Values of minimum direct gaps in crystals of three elements

The table lists the minimum direct gaps of 7 crystals of three elements, calculated with PBE in GPAW 26.7.0. The structures used here come from an earlier relaxation with r2SCAN. No calculation is involved in the mean atomic mass. It is fixed by the formula.

```
crystal,minimum direct gap (eV),mean atomic mass (u)
Al2SiO5 (P-1),5.93,20
Al2AsP (Cm),1.83,40
Zn3Se2S (Cmc2_1),1.62,64
CsPbBr3 (cubic perovskite),1.61,116
CdPbTe2 (P3m1),1.30,144
Cd4Se3S (P-43m),0.65,90
In7As2P5 (C2),0.31,79
```

The largest minimum direct gap belongs to Al2SiO5 and the smallest minimum direct gap to In7As2P5. Crystals with a higher mean atomic mass tend to have a smaller minimum direct gap. CsPbBr3 and In7As2P5 do not follow this: CsPbBr3 has the higher mean atomic mass (116 u against 79 u), but its minimum direct gap is larger (1.61 eV against 0.31 eV).